Minimum direct gap, electron affinity and ionisation energy in a set of single layers

The following table contains calculated values: the minimum direct gap, electron affinity and ionisation energy of 15 single layers, obtained with LDA in GPAW. The calculations use structures that had previously been relaxed with rev-vdW-DF2.

```
crystal    minimum direct gap (eV)  electron affinity (eV)  ionisation energy (eV)
CoIrCl6                        1.0                   5.511                    6.48
PtSeS                          1.6                   4.678                    6.08
TlF                            3.5                   2.501                    5.99
TiGeO3                         2.1                   4.132                    5.93
PtSe2                          1.5                   4.638                    5.89
CdSnP2S6                       2.1                   3.949                    5.81
SnPS3                          1.7                   4.195                    5.80
PtSnP2Se6                      0.9                   4.710                    5.66
PbBi2Te4                       1.2                   4.678                    5.61
Ge2Sb2Se5                      0.7                   4.993                    5.53
As                             2.0                   3.801                    5.40
InBr                           2.4                   2.903                    5.30
Sn2PbO3                        2.6                   2.610                    5.18
GeC                            2.0                   3.060                    5.02
PbSe                           1.1                   3.600                    4.72
```

- As the minimum direct gap increases, the electron affinity mostly decreases.
- Not every pair follows this pattern. For SnPS3 the minimum direct gap is 1.7 eV and for PbSe it is 1.1 eV, so SnPS3 has the larger minimum direct gap, yet the electron affinity of SnPS3, 4.195 eV, is larger than the 3.600 eV of PbSe.
- Likewise, TiGeO3 has a larger minimum direct gap than As, 2.1 eV as opposed to 2.0 eV, but its electron affinity of 4.132 eV is larger than that of As, which is 3.801 eV.
- Of the crystals in the table, 5 contain selenium. Their mean minimum direct gap is 1.2 eV, and that of the others 2.1 eV.